## Calculated bulk modulus, mean nearest-neighbour distance and elastic constant C33 for crystals of space group P-3m1 that contain sulfur

Calculations with PET-MAD-S 1.6, performed in UPET, provide the bulk modulus, mean nearest-neighbour distance and elastic constant C33 of the 11 crystals of space group P-3m1 that contain sulfur tabulated below.

| crystal | bulk modulus (GPa) | mean nearest-neighbour distance (Å) | C33 (GPa) |
|---|---|---|---|
| WMo2S9 | 105 | 2.3243 | 123.84 |
| P3Se2S | 85 | 2.6050 | 97.61 |
| As3Se2S | 72 | 2.7222 | 77.79 |
| Mg3Se2S | 70 | 2.6840 | 135.81 |
| Cd2PbSe2S | 63 | 2.8453 | 96.89 |
| Ge2PbS3 | 61 | 2.7744 | 95.29 |
| Ge3Se2S | 57 | 2.7724 | 85.72 |
| Ge2SnS3 | 57 | 2.7552 | 85.25 |
| Sn3SeS2 | 53 | 2.9330 | 75.99 |
| Pb3SeS2 | 53 | 3.0089 | 72.72 |
| Ba3SeS2 | 43 | 3.2347 | 69.88 |

The data suggest an inverse link between mean nearest-neighbour distance and bulk modulus, in the sense that a lower bulk modulus is mostly found together with a larger mean nearest-neighbour distance. The trend does not hold for all pairs. The mean nearest-neighbour distance of Cd2PbSe2S is larger than that of Ge2SnS3 (2.8453 Å against 2.7552 Å), but its bulk modulus is higher (63 GPa against 57 GPa). The crystals Ba3SeS2 and WMo2S9 mark the two ends of the range in mean nearest-neighbour distance, with 3.2347 Å and 2.3243 Å, respectively.